## Iron vacancies: outward shift of the neighbours and maximum shift of a host atom

For 8 iron vacancies, the outward shift of the neighbours and maximum shift of a host atom were calculated with SevenNet-l3i5, using SevenNet, and are listed in the table.

| crystal | crystal structure | defect | mean outward shift of neighbours (Å) | max. shift of a host atom (Å) |
|---|---|---|---|---|
| GeFe2O4 | spinel | Fe vacancy, cell of 27 atoms | 0.11 | 0.164 |
| NbFeF6 | Fm-3m | Fe vacancy, cell of 31 atoms | 0.10 | 0.105 |
| NaFe4Sb12 | Im-3 | Fe vacancy, cell of 33 atoms | 0.06 | 0.180 |
| FePd | R-3m | Fe vacancy, cell of 31 atoms | 0.03 | 0.143 |
| BeFeNiSi | F-43m | Fe vacancy, cell of 31 atoms | 0.00 | 0.018 |
| Fe3Ge | Cu3Au type | Fe vacancy, cell of 31 atoms | -0.01 | 0.049 |
| VFeSb | half-Heusler | Fe vacancy, cell of 23 atoms | -0.02 | 0.070 |
| Fe7Co | Im-3m | Fe vacancy (next to 8 Fe), cell of 31 atoms | -0.05 | 0.067 |

In most cases, a crystal whose maximum shift of a host atom is larger also has a larger outward shift of the neighbours. For the Fe vacancy in VFeSb and the Fe vacancy in BeFeNiSi, the relation is reversed. The maximum shift of a host atom of the Fe vacancy in VFeSb is larger (0.070 Å against 0.018 Å), but its outward shift of the neighbours is smaller (-0.02 Å against 0.00 Å).